Crystals of two elements, calculated Poisson's ratio and mean nearest-neighbour distance

The table holds Poisson's ratio and mean nearest-neighbour distance for 8 crystals of two elements. The values come from PBEsol calculations run in GPAW 26.7.0.

```
crystal              Poisson's ratio  mean nearest-neighbour distance (Å)
VH2 (fluorite)                0.2838                                1.808
Sn3N4 (I-43d)                 0.2799                                2.055
NiSi2 (fluorite)              0.3531                                2.340
Li2S (antifluorite)           0.1928                                2.465
TaS (I4_1md)                  0.2938                                2.486
ZrS (rock salt)               0.3156                                2.581
Fe3Pd (Cu3Au type)            0.3955                                2.603
PtSe (rock salt)              0.4015                                2.606
```

Of all entries, PtSe has the highest Poisson's ratio, at 0.4015, and Li2S the lowest, at 0.1928. The tendency is clear but not strict: a higher Poisson's ratio usually means a larger mean nearest-neighbour distance. VH2 goes against this: its Poisson's ratio is higher than that of Li2S (0.2838 against 0.1928), yet its mean nearest-neighbour distance is smaller (1.808 Å against 2.465 Å). Averaged over the 3 crystals that contain sulfur, the Poisson's ratio is 0.2674. For the remaining crystals it is 0.3428.